## Crystals that contain selenium: formation energy, band gap and mean nearest-neighbour distance

We report the formation energy, band gap and mean nearest-neighbour distance of 8 crystals that contain selenium, calculated at the PBE level with VASP.

```
crystal      structure  formation energy (eV/atom)  band gap (eV)  mean nearest-neighbour distance (Å)
Cd4Te2SeS       P4/mmm                      -0.324           0.00                                2.889
Hg3Pb3Se4S2       P4mm                      -0.255           0.00                                2.833
Sr2TiNbSe6      P4/mmm                      -1.175           0.00                                2.714
Ge8Te3Se3S2       Pmm2                      -0.130           0.32                                2.629
In3Au5Se4         C2/m                      -0.076           0.00                                2.611
ZnCd3SeS3          R3m                      -0.653           1.00                                2.467
ZnPtSe2           C2/m                      -0.305           0.24                                2.436
Zn2SeS           F-43m                      -0.743           1.40                                2.396
```

A larger mean nearest-neighbour distance mostly goes with a smaller band gap, though not in every case. Compared with In3Au5Se4, Ge8Te3Se3S2 has a larger mean nearest-neighbour distance (2.629 Å versus 2.611 Å) and yet a larger band gap (0.32 eV versus 0.00 eV). On average, band gap is 0.88 eV for the 3 crystals that contain zinc and 0.06 eV for the rest.